### Computed band gaps of crystals of four elements

For 13 crystals of four elements we calculated the band gaps with G0W0@PBE in VASP, and the table collects the results. We took the structures as relaxed with PBE and did not relax them again. The mean atomic mass is just the formula's atomic masses averaged, so it is not an output of the calculations.

```
crystal      structure  band gap (eV)  mean atomic mass (u)
Sr2ZrHfO6         Amm2           5.11                 54.09
HfSiSn2O8         C2/m           3.72                 47.67
Ba2ScNbO6        Fm-3m           4.12                 50.85
AlIn3As2P2        Pmm2           0.85                 72.90
Li2BiAsO6           R3           3.00                 39.38
Na3LiBr2Cl2       Cmm2           7.13                 38.33
KLi2AgF4           I-4           5.77                 29.61
ZnCdHgS3          P3m1           0.91                 79.09
MgCd2Te2Se        P3m1           1.08                 97.22
ScAlBr4Cl2         P-1           4.31                 57.81
ZrSiN2O             Cc           4.98                 32.66
Sc2BeP2Te        P-6m2           1.34                 48.08
ScAlBr2Cl4         P-1           4.43                 46.69
```

Roughly speaking, the crystals with the higher mean atomic mass are the ones with the smaller band gap, though there are exceptions. Sr2ZrHfO6 and Li2BiAsO6 go against the trend. Sr2ZrHfO6 has the higher mean atomic mass of the two (54.09 u versus 39.38 u), but its band gap of 5.11 eV is larger than the 3.00 eV we get for Li2BiAsO6.

Look also at ScAlBr4Cl2 and Sc2BeP2Te. Here ScAlBr4Cl2 has the higher mean atomic mass, 57.81 u against 48.08 u, while its band gap, at 4.31 eV, is larger than that of Sc2BeP2Te, which is 1.34 eV. A quick split helps here: the 3 crystals that contain lithium come to 5.30 eV in mean band gap, the others to 3.08 eV.